### Maximum atomic spin moment and maximum gap near the Fermi level across point defects in crystals that contain aluminium

This table covers 7 point defects in crystals that contain aluminium and gives maximum atomic spin moment and maximum gap near the Fermi level for each. The values come from HSE03 calculations run in the unnamed plane-wave code. The geometries come from an earlier relaxation with PBE.

| crystal | crystal structure | defect | max. spin moment of an atom (μB) | max. gap near the Fermi level (eV) |
|---|---|---|---|---|
| AlGaIn2O6 | P-6m2 | Pb-doped, cell of 30 atoms | 0.2 | 1.26 |
| AlGa2N3 | P6_3mc | Pb-doped, cell of 36 atoms | 0.2 | 1.36 |
| ScAlInN3 | Cc | Zn-doped, cell of 36 atoms | 0.4 | 2.29 |
| YSc2Al2InN6 | P1 | 8.33% C | 0.4 | 1.71 |
| ZnAlInO4 | R3m | Al vacancy, cell of 48 atoms | 0.5 | 2.31 |
| ZnAl6SiN8 | Pm | Al vacancy (site 1 of 4), cell of 31 atoms | 0.6 | 2.48 |
| Y2Al2GaInN6 | P1 | 16.7% Ti | 0.6 | 2.88 |

No crystal in the table exceeds Y2Al2GaInN6 with 16.7% Ti in maximum gap near the Fermi level, at 2.88 eV. None falls below Pb-doped AlGaIn2O6, at 1.26 eV. Crystals with a larger maximum gap near the Fermi level tend to have a larger maximum atomic spin moment.